**Table of band gap, volume per atom and density of states near the Fermi level for crystals of three elements**

We calculated band gap, volume per atom and density of states near the Fermi level for 17 crystals of three elements. The method was WC. The program was GPAW 26.7.0. The results are listed below.

| crystal | band gap (eV) | volume per atom (Å³) | DOS within 0.2 eV of the Fermi level (states/eV per atom) |
|---|---|---|---|
| GaIn2Sb3 (P3m1) | 0.00 | 32.362 | 0.039 |
| PdSnBr6 (R-3) | 0.00 | 27.844 | 0.725 |
| LaAlGe (P-6m2) | 0.00 | 23.009 | 0.194 |
| InCuSn (half-Heusler) | 0.00 | 21.055 | 0.368 |
| MgZr2Ti (P4/mmm) | 0.00 | 20.870 | 0.946 |
| SrNi2Ge2 (I4/mmm) | 0.00 | 17.447 | 0.633 |
| CsAgF3 (I4/mcm) | 0.00 | 17.259 | 0.222 |
| PdSnF6 (R-3) | 0.00 | 15.806 | 0.700 |
| ZrCdCu2 (Heusler) | 0.00 | 15.703 | 0.344 |
| NiCu2Sn (F-43m) | 0.00 | 13.387 | 0.370 |
| ZnAgN (half-Heusler) | 0.00 | 13.142 | 0.233 |
| TiAlFe2 (Heusler) | 0.00 | 12.061 | 0.898 |
| ZrMoC2 (P4/mmm) | 0.00 | 11.305 | 0.422 |
| LaCuO3 (cubic perovskite) | 0.00 | 11.259 | 0.227 |
| HfSiN2 (P4/mmm) | 0.00 | 10.997 | 0.400 |
| AlFe2Si (Heusler) | 0.00 | 10.836 | 0.777 |
| Ti2VC3 (P-3m1) | 0.00 | 9.543 | 0.339 |

No clear trend links volume per atom and density of states near the Fermi level in these data. Compare SrNi2Ge2 with CsAgF3. Their volumes per atom nearly match, at 17.447 Å³ and 17.259 Å³. Their densities of states near the Fermi level do not, at 0.633 states/eV per atom and 0.222 states/eV per atom. Measured band gaps are usually larger than those from WC.